So far I have finished 8 crystals of two elements. The table shows their elastic constant C11, elastic constant C33, mean nearest-neighbour distance and longitudinal speed of sound, all calculated with PBEsol in the unnamed code.

| crystal | C11 (GPa) | C33 (GPa) | mean nearest-neighbour distance (Å) | longitudinal speed of sound (km/s) |
|---|---|---|---|---|
| Li5Zr2 (R-3m) | 49.87 | 51 | 2.707 | 4.06 |
| Th2Zn (I4/mcm) | 109.40 | 107 | 3.006 | 3.24 |
| Sc2O3 (R-3) | 325.24 | 206 | 2.051 | 8.34 |
| V8Cr (I4/mmm) | 317.77 | 322 | 2.525 | 6.17 |
| TaPd3 (I4/mmm) | 322.43 | 348 | 2.739 | 5.18 |
| NbO2 (I4_1/a) | 372.46 | 395 | 1.950 | 7.59 |
| NbRe2 (CdI2 type) | 488.05 | 474 | 2.709 | 5.42 |
| WN (NiAs type) | 607.27 | 521 | 2.172 | 5.79 |

As far as I can see, the longitudinal speed of sound tends to run against the mean nearest-neighbour distance: where the mean nearest-neighbour distance is larger, the longitudinal speed of sound is usually lower. The trend does not hold for Sc2O3 and NbO2. Although the mean nearest-neighbour distance of Sc2O3 is larger (2.051 Å compared with 1.950 Å), its longitudinal speed of sound of 8.34 km/s is higher than the 7.59 km/s of NbO2.